Calculated net spin moment per atom and density of states near the Fermi level of crystals of three elements

The following 7 crystals of three elements are shown with net spin moment per atom and density of states near the Fermi level. The calculations used optB86b-vdW and were run in VASP 6.6.1. The structures were not relaxed with the method used here. They were relaxed with PBEsol first. The mean atomic mass comes from the chemical formula, not from the calculations.

| crystal | structure | net moment per atom (μB) | DOS within 0.2 eV of the Fermi level (states/eV per atom) | mean atomic mass (u) |
|---|---|---|---|---|
| Al2Co3Au3 | Fmmm | 0.3 | 0.9 | 102.71 |
| MnCoSn | P6_3/mmc | 1.1 | 0.8 | 77.53 |
| Mn6GePb | P-6m2 | 1.2 | 1.1 | 76.18 |
| MnAlGe | P4/nmm | 0.6 | 0.5 | 51.52 |
| Fe2MoB4 | Immm | 0.2 | 0.5 | 35.84 |
| Sc3FeC4 | Immm | 0.1 | 0.4 | 29.84 |
| NaNiO2 | R-3m | 0.2 | 0.5 | 28.42 |

The density of states near the Fermi level is highest for Mn6GePb (1.1 states/eV per atom) and lowest for Sc3FeC4 (0.4 states/eV per atom). A larger net spin moment per atom goes with a higher density of states near the Fermi level in most cases here. Not every pair fits. For MnCoSn the net spin moment per atom is 1.1 μB, for Al2Co3Au3 it is 0.3 μB, so MnCoSn has the larger net spin moment per atom. Its density of states near the Fermi level, 0.8 states/eV per atom, is still lower than that of Al2Co3Au3, 0.9 states/eV per atom. Of these crystals, 3 contain manganese. Their mean density of states near the Fermi level is 0.8 states/eV per atom, against 0.6 states/eV per atom for the others.